**Point defects in crystals that contain gallium: change in volume per atom and distance to the site's neighbours**

Calculations with PBEsol, performed in the unnamed code, provide the change in volume per atom and distance to the site's neighbours of the 13 point defects in crystals that contain gallium tabulated below.

| crystal | crystal structure | defect | change in volume (%) | mean distance to neighbours (Å) |
|---|---|---|---|---|
| Hf3GaC | Cmcm | 5.56% Mn | -1.453 | 2.12 |
| AlGa3InBP6 | P1 | As-doped, cell of 48 atoms | 0.458 | 2.44 |
| Ga5InAs6 | Pm | 4.17% Sn | 0.847 | 2.62 |
| ScGaInN3 | P3m1 | 8.33% O | 0.715 | 2.26 |
| GaCuSiSe4 | I-4 | Zn-doped, cell of 35 atoms | -0.240 | 2.43 |
| GaCuSe2 | I-42d | B-doped, cell of 40 atoms | -2.522 | 2.10 |
| Ga2InAs3 | Cm | Te-doped, +0.8% biaxial strain in the (10-10) plane, cell of 24 atoms | 2.196 | 2.72 |
| GaAlP2 | P3m1 | Mg-doped, cell of 36 atoms | 0.857 | 2.49 |
| Ga3In2As5 | R3m | 6.67% Si | -0.305 | 2.49 |
| ZnGa2O4 | spinel | Al-doped, cell of 28 atoms | 0.662 | 1.84 |
| GaSb | zinc blende | Sn-doped, cell of 32 atoms | -0.234 | 2.60 |
| GaCd2AgTe4 | I-42m | Pb-doped, cell of 32 atoms | 2.429 | 2.97 |
| ThGa2 | I4_1/amd | In-doped, +1.6% biaxial strain in the (001) plane, cell of 30 atoms | 0.722 | 2.54 |

Among the entries, Pb-doped GaCd2AgTe4 has the largest distance to the site's neighbours, at 2.97 Å, and Al-doped ZnGa2O4 has the smallest distance to the site's neighbours, at 1.84 Å. Ordering the crystals by distance to the site's neighbours shows that the change in volume per atom mostly follows. Those with a larger distance to the site's neighbours usually have a larger change in volume per atom. The trend does not hold for all pairs. The distance to the site's neighbours of Ga3In2As5 with 6.67% Si is larger than that of Al-doped ZnGa2O4 (2.49 Å against 1.84 Å), but its change in volume per atom is smaller (-0.305 % against 0.662 %). Another case of this kind concerns Sn-doped GaSb and ScGaInN3 with 8.33% O. The distance to the site's neighbours of Sn-doped GaSb, at 2.60 Å, is larger than the 2.26 Å found for ScGaInN3 with 8.33% O. Nevertheless, its change in volume per atom is smaller, with -0.234 % compared with 0.715 %.